**Effective electron mass and minimum direct gap in a set of crystals that contain sodium**

Here we look at 7 crystals that contain sodium. Their effective electron mass and minimum direct gap were calculated with r2SCAN, using GPAW 26.7.0, and are given in the table.

| crystal | structure | electron mass (mₑ) | minimum direct gap (eV) |
|---|---|---|---|
| NaCu2Br3 | Cmcm | 0.36 | 1.830 |
| Rb2NaTi2AgO6 | C2 | 1.03 | 2.861 |
| NaTlCl3 | Fm-3m | 0.28 | 1.659 |
| BaNaTiNbO6 | F-43m | 0.52 | 2.076 |
| NaInS2 | I-42d | 0.30 | 2.508 |
| Na2CdSe2O6 | R-3m | 0.69 | 4.446 |
| NaAlSiO4 | P6_3 | 0.52 | 4.831 |

Of all the crystals in the table, Rb2NaTi2AgO6 has the largest effective electron mass (1.03 mₑ) and NaTlCl3 the smallest (0.28 mₑ). Crystals with a larger effective electron mass mostly also have a larger minimum direct gap. This does not hold for Rb2NaTi2AgO6 and NaAlSiO4, though: the effective electron mass of Rb2NaTi2AgO6 is larger (1.03 mₑ compared with 0.52 mₑ), yet its minimum direct gap is smaller than that of NaAlSiO4 (2.861 eV compared with 4.831 eV). The 4 crystals that contain oxygen have a mean effective electron mass of 0.69 mₑ, compared with 0.31 mₑ for the others.